For 7 crystals of space group P6_3/m that contain carbon, we calculated the net spin moment per atom and lattice parameter a with PBE+U, using VASP 6.6.1, and collect the results here. Unlike the other columns, the mean atomic mass follows directly from the formula.

| crystal | net moment per atom (μB) | mean atomic mass (u) | a (Å) |
|---|---|---|---|
| Eu3FeC3 | 3.000 | 78 | 7.79 |
| Eu3CrC3 | 3.020 | 78 | 7.87 |
| Gd3MnFeC6 | 1.751 | 60 | 8.14 |
| Gd3Mn2C6 | 1.696 | 59 | 8.16 |
| Eu3MnCoC6 | 1.658 | 58 | 8.25 |
| Eu3Fe2C6 | 1.702 | 58 | 8.18 |
| Eu3MnFeC6 | 1.641 | 58 | 8.24 |

Of all entries, Eu3MnCoC6 has the largest lattice parameter a, at 8.25 Å, and Eu3FeC3 the smallest, at 7.79 Å. Across the table, lattice parameter a and mean atomic mass mostly move in opposite directions, a larger lattice parameter a usually meaning a lower mean atomic mass. The 4 crystals that contain manganese have a mean lattice parameter a of 8.20 Å, the others 7.95 Å.